Reading a table of volume per atom, density and formation energy for crystals of space group P4/mmm that contain oxygen

We calculated the volume per atom, density and formation energy of 9 crystals of space group P4/mmm that contain oxygen with PBEsol, running the calculations in VASP. The table gathers the results. Unlike the other values, the mean atomic mass is simply worked out from the formula of each crystal.

| crystal | volume per atom (Å³) | density (g/cm³) | formation energy (eV/atom) | mean atomic mass (u) |
|---|---|---|---|---|
| BaSrPb2O6 | 15.5 | 7.9 | -1.7325 | 74 |
| Zn2Cd2SO3 | 13.3 | 6.8 | -0.9043 | 54 |
| Sr2LaTaO6 | 15.9 | 6.2 | -2.8264 | 59 |
| KLaHfSnO6 | 13.5 | 7.0 | -2.8228 | 57 |
| FeSnPb2O6 | 12.4 | 9.1 | -1.3123 | 68 |
| Ba2RuSnO6 | 13.4 | 7.3 | -2.0572 | 59 |
| LuVPb2O6 | 13.3 | 9.2 | -2.0375 | 74 |
| NaNb4O5F | 12.8 | 5.8 | -2.3830 | 45 |
| La2AlNiO6 | 10.8 | 7.1 | -2.8570 | 46 |

Start by finding the ends of the range. LuVPb2O6 has the highest density in the table, 9.2 g/cm³, and NaNb4O5F has the lowest density, 5.8 g/cm³. As a rough rule, crystals with a higher mean atomic mass also tend to have a higher density.

Not every pair follows this rule. Sr2LaTaO6 has a higher mean atomic mass than La2AlNiO6 (59 u against 46 u), yet its density is lower: 6.2 g/cm³ against 7.1 g/cm³. It may seem odd that Sr2LaTaO6 is less dense than La2AlNiO6 even though its atoms are heavier. The reason is that they take up more room, with a volume per atom of 15.9 Å³ against 10.8 Å³.